For 7 films with (001) faces, electron affinity and minimum direct gap were calculated with WC in GPAW 26.7.0 and are given in the table. Relaxation of the structures had been done with r2SCAN, ahead of the calculations listed here.

| crystal | crystal structure | film | electron affinity (eV) | minimum direct gap (eV) |
|---|---|---|---|---|
| PbS(001) | rock salt | 9.0 Å | 3.5 | 0.98 |
| Li4HN(001) | I4_1/a | 7.4 Å | 1.4 | 1.23 |
| CsReO4(001) | I4_1/amd | 14.7 Å | 3.2 | 4.19 |
| TiO2(001) | Pnma | 4.5 Å | 4.2 | 2.06 |
| PbSe(001) | rock salt | 9.2 Å | 3.7 | 0.78 |
| InAs(001) | Pa-3 | 11.1 Å | 4.3 | 0.42 |
| BeO(001) | P4_2/mnm | 8.1 Å | 0.8 | 6.00 |

On the whole, a larger minimum direct gap went with a smaller electron affinity in this table. Against this tendency, TiO2(001) had a larger minimum direct gap than PbS(001) (2.06 eV and 0.98 eV) but a larger electron affinity (4.2 eV and 3.5 eV).

The minimum direct gap ranged from 0.42 eV for InAs(001) to 6.00 eV for BeO(001). Of the crystals listed, 3 contain oxygen. Their mean minimum direct gap was 4.08 eV, that of the others 0.85 eV.